Overview of point defects in crystals that contain germanium with calculated maximum shift of a host atom and outward shift of the neighbours

This table gives calculated values, not measured ones: the maximum shift of a host atom and outward shift of the neighbours of 10 point defects in crystals that contain germanium, obtained with PET-MAD-S 1.6 in UPET 0.3.1.

| crystal | crystal structure | defect | max. shift of a host atom (Å) | mean outward shift of neighbours (Å) |
|---|---|---|---|---|
| Si2GeC | P6_3mc | Si vacancy (3-fold site), cell of 31 atoms | 1.976 | 0.07 |
| Si4GeC3 | Pm | C-on-Si antisite (next to 3 C and 1 Ge), cell of 32 atoms | 1.154 | −0.22 |
| Si9Ge | Cm | Si vacancy (site 9 of 9), cell of 29 atoms | 0.350 | −0.23 |
| SiGe | zinc blende | Si vacancy, cell of 31 atoms | 0.286 | −0.29 |
| GeSe | R3m | Se-on-Ge antisite, cell of 32 atoms | 0.253 | 0.25 |
| LaTiGe2 | Cmcm | La-on-Ti antisite, cell of 32 atoms | 0.253 | 0.16 |
| Ge2Se3S | C2 | S-on-Se antisite (site 2 of 2), cell of 48 atoms | 0.076 | −0.04 |
| SiGe3 | P3m1 | Si-on-Ge antisite (site 3 of 9), cell of 36 atoms | 0.046 | −0.04 |
| SiGe2 | P3m1 | Ge-on-Si antisite (site 2 of 4), cell of 36 atoms | 0.046 | 0.04 |
| Si7Ge | Cm | Ge-on-Si antisite (site 7 of 7), cell of 32 atoms | 0.038 | 0.03 |

The Ge-on-Si antisite in Si7Ge marks the lower end of the maximum shift of a host atom values with 0.038 Å, and the Si vacancy in Si2GeC the upper end with 1.976 Å. We find no clear link between the outward shift of the neighbours and the maximum shift of a host atom in this set.